**Density and volume per atom of crystals of three elements**

For 17 crystals of three elements, density and volume per atom were calculated with PBE+U, using the unnamed plane-wave code. The results are collected below. The mean atomic mass is not a calculated result. It follows from the chemical formula.

| crystal | density (g/cm³) | mean atomic mass (u) | volume per atom (Å³) |
|---|---|---|---|
| ErNiSb (half-Heusler) | 9.164 | 115.9 | 21.0 |
| GdNiSb (half-Heusler) | 8.483 | 112.6 | 22.0 |
| WMo2Se9 (P-3m1) | 4.961 | 90.5 | 30.3 |
| Zn4Te3Se (P-43m) | 5.324 | 90.4 | 28.2 |
| Zn4TeSe3 (P-43m) | 5.153 | 78.3 | 25.2 |
| GaCuSe2 (I-42d) | 5.264 | 72.8 | 23.0 |
| Hf3GeO8 (P4/mmm) | 9.503 | 61.3 | 10.7 |
| Cu2SeO (P-6m2) | 6.862 | 55.5 | 13.4 |
| Mg7ZnSe8 (Cmmm) | 4.342 | 54.2 | 20.7 |
| HfGeO4 (F-43m) | 3.376 | 52.5 | 25.8 |
| CaYMg4 (F-43m) | 2.319 | 37.7 | 27.0 |
| YAlO3 (cubic perovskite) | 5.316 | 32.8 | 10.2 |
| ZrSiO4 (F-43m) | 2.137 | 30.6 | 23.7 |
| Si2SnO6 (C222) | 3.023 | 30.1 | 16.5 |
| TiSiO4 (Pmma) | 1.856 | 23.3 | 20.9 |
| TiSiO4 (R3m) | 1.853 | 23.3 | 20.9 |
| Mg7ZnO8 (Cmmm) | 3.892 | 22.7 | 9.7 |

The highest density belongs to Hf3GeO8 with 9.503 g/cm³, the lowest density to TiSiO4 (R3m) with 1.853 g/cm³. For most crystals, the higher the density, the higher the mean atomic mass. Cu2SeO and WMo2Se9 go against this. Cu2SeO has the higher density (6.862 g/cm³ against 4.961 g/cm³), yet its mean atomic mass, 55.5 u, is lower than that of WMo2Se9, 90.5 u. The lower density of WMo2Se9 comes from the room its atoms take up. Each occupies 30.3 Å³ on average, against 13.4 Å³ in Cu2SeO. This more than offsets the heavier atoms of WMo2Se9, because density is mean atomic mass over volume per atom. With densities of 5.264 g/cm³ and 5.316 g/cm³, GaCuSe2 and YAlO3 are close in density. Their mean atomic masses, 72.8 u and 32.8 u, differ clearly. Splitting the table by whether the crystals contain silicon gives a mean density of 2.217 g/cm³ for those 4 and 5.689 g/cm³ for the others.